# Films with (110) faces that contain platinum: mean nearest-neighbour distance and surface energy

The table below gives the mean nearest-neighbour distance and surface energy of 10 films with (110) faces that contain platinum. I calculated all values with MACE-MPA-0 in MACE.

\begin{tabular}{lrrrr}
\hline
crystal & crystal structure & film & mean nearest-neighbour distance (Å) & surface energy (J/m²) \\
\hline
Fe5Ni4Pt(110) & Pmmm & 4.2 Å & 2.45 & 1.79 \\
CuPt3(110) & Pmmm & 6.8 Å & 2.71 & 1.46 \\
Pt(110) & fcc & 6.9 Å & 2.70 & 1.97 \\
PtSi(110) & Pnma & 6.1 Å & 2.39 & 1.36 \\
ScInPdPt(110) & F-43m & 6.9 Å & 2.77 & 1.01 \\
ZnCuPt2(110) & Heusler & 8.5 Å & 2.62 & 1.31 \\
MnGaFePt(110) & F-43m & 8.5 Å & 2.57 & 1.52 \\
GaPt(110) & P2\_13 & 6.9 Å & 2.52 & 0.96 \\
NbAl3Pt2(110) & Pmc2\_1 & 3.7 Å & 2.55 & 1.76 \\
Zr2ZnPt(110) & P4mm & 9.5 Å & 2.78 & 1.27 \\
\hline
\end{tabular}

No clear trend links the mean nearest-neighbour distances in the table to the surface energies. With a mean nearest-neighbour distance of 2.71 Å, CuPt3(110) is close to Pt(110) at 2.70 Å. Their surface energies, 1.46 J/m² and 1.97 J/m², are clearly different. Of the crystals in the table, Pt(110) has the highest surface energy (1.97 J/m²) and GaPt(110) the lowest (0.96 J/m²).